I ran PBEsol calculations in VASP 6.6.1 for 8 films with (100) faces that contain tin. The table gives the resulting mean nearest-neighbour distance and work function for each of them.

```
crystal            crystal structure                     film  mean nearest-neighbour distance (Å)  work function (eV)
Sn4SeO7(100)                       –  11 Å, Se at the surface                               2.1133                5.34
Al2Sn2BrN4Cl(100)                  –   7 Å, Cl at the surface                               1.9854                5.40
Ag3Sn(100)                         –   7 Å, Ag at the surface                               2.9118                4.49
In3Sn2(100)                        –   8 Å, Sn at the surface                               3.0654                3.99
Pt2SiSn(100)                  Pmn2_1                    5.4 Å                               2.4494                4.62
Sn(100)                            –   9 Å, Sn at the surface                               3.0009                4.19
PdSn(100)                       Pnma                   12.2 Å                               2.6670                4.45
InAg3Sn2(100)                      –   7 Å, Sn at the surface                               2.8792                4.31
```

The work function ranges from 3.99 eV for In3Sn2(100) up to 5.40 eV for Al2Sn2BrN4Cl(100). I see a tendency for mean nearest-neighbour distance and work function to move in opposite directions, with some exceptions. Not every pair fits. The work function of Ag3Sn(100) is larger than that of PdSn(100) (4.49 eV against 4.45 eV), although the mean nearest-neighbour distance of Ag3Sn(100) is larger (2.9118 Å against 2.6670 Å).